## Substitution energy and distance to the site's neighbours for silver-doped crystals that contain ruthenium

The data cover 6 silver-doped crystals that contain ruthenium. Their substitution energy and distance to the site's neighbours were computed in VASP at the r2SCAN level.

```
crystal      crystal structure                      defect  substitution energy (eV)  mean distance to neighbours (Å)
AlRu                 CsCl type  Ag-doped, cell of 32 atoms                      0.57                            2.682
Ni2Ir3RuSi3               P3m1  Ag-doped, cell of 36 atoms                      1.87                            2.689
RuO2                  P4_2/mnm  Ag-doped, cell of 24 atoms                      2.92                            2.167
RuSi                 CsCl type  Ag-doped, cell of 32 atoms                      4.19                            2.603
TaNbRu6                 P4/mmm  Ag-doped, cell of 32 atoms                      0.88                            2.790
Ru2B3                 P6_3/mmc  Ag-doped, cell of 40 atoms                      4.43                            2.280
```

The largest value of the substitution energy is 4.43 eV, for Ag-doped Ru2B3. The smallest is 0.57 eV, for Ag-doped AlRu. As a rule, a larger distance to the site's neighbours comes with a lower substitution energy. The trend is clear but not strict. Ag-doped Ni2Ir3RuSi3 and Ag-doped AlRu form an exception. The distance to the site's neighbours of Ag-doped Ni2Ir3RuSi3 is 2.689 Å, against 2.682 Å for Ag-doped AlRu. The substitution energy of Ag-doped Ni2Ir3RuSi3 is 1.87 eV, which is higher than the 0.57 eV of Ag-doped AlRu. The defects carry no charge. Atoms are exchanged with the pure elements in the energy calculation.